## Calculated elastic constant C11, effective electron mass and bulk modulus for crystals of space group R-3m

The table below lists 11 crystals of space group R-3m with their elastic constant C11, effective electron mass and bulk modulus, all of them calculated with PBE+D3(BJ) in the unnamed plane-wave code.

| crystal | C11 (GPa) | electron mass (mₑ) | bulk modulus (GPa) |
|---|---|---|---|
| MnPbI4 | 34.0 | 1.557 | 16 |
| CdCl2 | 53.7 | 0.376 | 20 |
| MgCl2 | 71.7 | 0.380 | 22 |
| ZnCl2 | 75.0 | 0.374 | 24 |
| Bi3SbS6 | 96.7 | 0.195 | 37 |
| CdPbI4 | 30.7 | 0.424 | 15 |
| GaS | 107.0 | 0.193 | 34 |
| V2Mo2O11 | 165.7 | 0.652 | 57 |
| ZnPbI4 | 29.5 | 0.401 | 16 |
| Nb2Mo2O11 | 145.5 | 0.676 | 48 |
| Ta2W2O11 | 151.1 | 0.703 | 52 |

Sorting by effective electron mass leaves the elastic constants C11 scattered, so for this set there is no clear link between them.